Below are 12 crystals that contain titanium. For each, elastic constant C11, elastic constant C33 and mean nearest-neighbour distance were calculated with MACE-MPA-0, using MACE.

| crystal | structure | C11 (GPa) | C33 (GPa) | mean nearest-neighbour distance (Å) |
|---|---|---|---|---|
| Zr3TiSe8 | I-42m | 101 | 100.34 | 2.5975 |
| Ti12In2SiSn | P-6m2 | 146 | 223.97 | 2.8382 |
| TiAlNiAg | P4mm | 156 | 188.54 | 2.5973 |
| Ti4ZnPbC2 | P-6m2 | 268 | 196.74 | 2.3341 |
| TiTaSiC | P4/mmm | 271 | 493.24 | 2.3317 |
| Ti2FeSnC | P4/mmm | 296 | 346.80 | 2.1870 |
| Ba2SrTi3O9 | P-3m1 | 322 | 328.79 | 2.1636 |
| TiTaRu2 | P4/mmm | 324 | 249.27 | 2.6805 |
| ZrHfTiGeO8 | I-4 | 360 | 282.00 | 1.8859 |
| HfTi2C2 | P6_3/mmc | 377 | 246.42 | 2.1469 |
| ZrTi2NbN4 | P4mm | 437 | 430.03 | 2.1117 |
| Hf2Ti2C3N | R-3m | 514 | 492.19 | 2.2238 |

Where the elastic constant C11 is higher, the mean nearest-neighbour distance is mostly smaller. TiTaRu2 and Ti4ZnPbC2 break the trend. The elastic constant C11 is higher for TiTaRu2 (324 GPa) than for Ti4ZnPbC2 (268 GPa). The mean nearest-neighbour distance is larger for TiTaRu2 (2.6805 Å) than for Ti4ZnPbC2 (2.3341 Å). Hf2Ti2C3N and ZrHfTiGeO8 likewise do not follow the tendency. For Hf2Ti2C3N, the elastic constant C11 is 514 GPa. For ZrHfTiGeO8, it is 360 GPa. The mean nearest-neighbour distance is 2.2238 Å for Hf2Ti2C3N and 1.8859 Å for ZrHfTiGeO8. So Hf2Ti2C3N has the higher elastic constant C11, but its mean nearest-neighbour distance is larger. Of the crystals in the table, 3 contain hafnium. Mean elastic constant C11 of this group: 417 GPa. Mean elastic constant C11 of the others: 258 GPa.